Each of the 10 crystals of space group Imm2 that contain phosphorus in the table was calculated with PBE in VASP, and the columns give the density of states near the Fermi level and density that came out.

| crystal | DOS within 0.2 eV of the Fermi level (states/eV per atom) | density (g/cm³) |
|---|---|---|
| TaNbMo2P4 | 0.49 | 8.04 |
| Ta2AsP | 0.14 | 11.59 |
| GaSb2AsP2 | 0.30 | 4.58 |
| VMoP2 | 0.54 | 6.22 |
| Al3SbPN | 0.21 | 3.60 |
| Ga3Bi2P | 0.09 | 6.35 |
| Nb2AsP | 0.18 | 7.20 |
| Ga5Bi3P2 | 0.08 | 6.20 |
| AlGaSbP3 | 0.32 | 3.59 |
| VCrP2 | 0.62 | 5.36 |

- Sorted from the highest density to the lowest density, the list starts with Ta2AsP at 11.59 g/cm³ and ends with AlGaSbP3 at 3.59 g/cm³.
- The density of states near the Fermi level does not follow the density in any clear way across these crystals.
- The density of VMoP2 (6.22 g/cm³) is very close to that of Ga5Bi3P2 (6.20 g/cm³), while the density of states near the Fermi level is clearly different: 0.54 states/eV per atom for VMoP2 and 0.08 states/eV per atom for Ga5Bi3P2.
- For the 3 crystals that contain antimony, the density averages 3.92 g/cm³, compared with 7.28 g/cm³ for all the others.